Using MACE-MPA-0 in MACE 0.3.16, we calculated the elastic constant C11, elastic constant C13 and maximum zone-centre phonon frequency without LO shift of 10 crystals that contain nitrogen, and the results are listed below.

| crystal | C11 (GPa) | C13 (GPa) | max. phonon at Γ, no LO shift (cm⁻¹) |
|---|---|---|---|
| TaMo2N3 (P-62m) | 607.8 | 258.0 | 586.38 |
| Hf4NbN5 (R-3m) | 434.5 | 215.9 | 466.85 |
| ZrTi2N2O (I4mm) | 382.1 | 200.7 | 545.18 |
| Nb2CrN3 (I4/mmm) | 353.0 | 152.1 | 474.27 |
| TiMoN2 (P4/mmm) | 402.0 | 143.0 | 423.67 |
| Zn2Co6BN (P4/mmm) | 359.5 | 125.7 | 658.22 |
| ZrMoSiN (R3m) | 194.0 | 86.7 | 355.95 |
| YGa4InN6 (P3m1) | 194.9 | 70.3 | 654.45 |
| Ga3In2N5 (R3m) | 224.4 | 62.5 | 676.79 |
| VMnN (I-4m2) | 314.2 | 37.1 | 533.26 |

The table spans elastic constant C11 values from 194.0 GPa for ZrMoSiN up to 607.8 GPa for TaMo2N3. There is a general tendency for the elastic constant C13 to be higher in crystals whose elastic constant C11 is higher. Exceptions exist. For VMnN, the elastic constant C11 is 314.2 GPa and the elastic constant C13 37.1 GPa, for ZrMoSiN they are 194.0 GPa and 86.7 GPa, so the elastic constant C11 of VMnN is higher while its elastic constant C13 is lower.